For 14 crystals of three elements, the table gives the mean nearest-neighbour distance and minimum direct gap. The values come from calculations with AM05, carried out in VASP. The mean atomic mass in the table comes from the chemical formula, not from the calculations.

| crystal | structure | mean atomic mass (u) | mean nearest-neighbour distance (Å) | minimum direct gap (eV) |
|---|---|---|---|---|
| ZrHf3Se8 | P-42m | 104.9 | 2.640 | 0.4 |
| Rb2NiTe2 | Immm | 97.0 | 2.971 | 0.7 |
| Sc4GaN5 | R-3m | 32.0 | 2.205 | 1.3 |
| ZnGeP2 | I-42d | 50.0 | 2.344 | 1.3 |
| AlGa4P5 | I-4m2 | 46.1 | 2.359 | 1.5 |
| ZrGeO3 | P4mm | 42.4 | 2.047 | 2.3 |
| Cs2TiCl6 | Fm-3m | 58.5 | 2.652 | 2.3 |
| TiSnO4 | I-4m2 | 38.4 | 1.988 | 2.7 |
| MgTiO3 | P4mm | 24.0 | 1.875 | 3.2 |
| CaCN2 | R-3m | 20.0 | 1.540 | 4.4 |
| LuYO3 | P3m1 | 62.4 | 2.223 | 4.5 |
| SiGeO4 | I-4 | 27.5 | 1.653 | 4.7 |
| Na2ClF | P4/mmm | 25.1 | 2.634 | 5.2 |
| LiAlO2 | I-42d | 16.5 | 1.831 | 5.3 |

At 2.971 Å, the mean nearest-neighbour distance of Rb2NiTe2 is the largest in the table. At the other end stands CaCN2, with 1.540 Å. As a rule, a higher mean atomic mass goes with a larger mean nearest-neighbour distance, though the rule need not hold for every pair. One exception is ZrGeO3. Its mean atomic mass of 42.4 u exceeds the 25.1 u of Na2ClF, but its mean nearest-neighbour distance (2.047 Å) is smaller than that of Na2ClF (2.634 Å).